For this exercise I calculated the band gaps of 8 crystals that contain yttrium with LDA, running FLEUR, and collected the results in the table below. The crystal structures come from an earlier relaxation with r2SCAN. Unlike the other columns, the mean atomic mass needs no calculation beyond the formula.

```json
[
  {"crystal": "YAlO3", "structure": "Imma", "band gap (eV)": 4.26, "mean atomic mass (u)": 32.8},
  {"crystal": "YAl2GaN4", "structure": "C2/m", "band gap (eV)": 1.73, "mean atomic mass (u)": 33.6},
  {"crystal": "YSc6InN8", "structure": "C2/m", "band gap (eV)": 0.32, "mean atomic mass (u)": 36.6},
  {"crystal": "YScGa2N4", "structure": "Cmmm", "band gap (eV)": 0.00, "mean atomic mass (u)": 41.2},
  {"crystal": "YSc2In2N5", "structure": "Cmcm", "band gap (eV)": 0.50, "mean atomic mass (u)": 47.8},
  {"crystal": "YInP2", "structure": "P4/mmm", "band gap (eV)": 0.00, "mean atomic mass (u)": 66.4},
  {"crystal": "YRh", "structure": "CsCl type", "band gap (eV)": 0.00, "mean atomic mass (u)": 95.9},
  {"crystal": "LuY2Cd3", "structure": "P-3m1", "band gap (eV)": 0.00, "mean atomic mass (u)": 115.0}
]
```

As a rule, where the mean atomic mass is higher, the band gap is smaller. There are exceptions, such as YSc2In2N5 and YSc6InN8: YSc2In2N5 has the higher mean atomic mass (47.8 u against 36.6 u), yet its band gap is larger (0.50 eV against 0.32 eV). Measured band gaps are usually larger than those calculated with LDA. Keep in mind that these calculations say nothing about whether each crystal can actually be made. Some are known only on paper.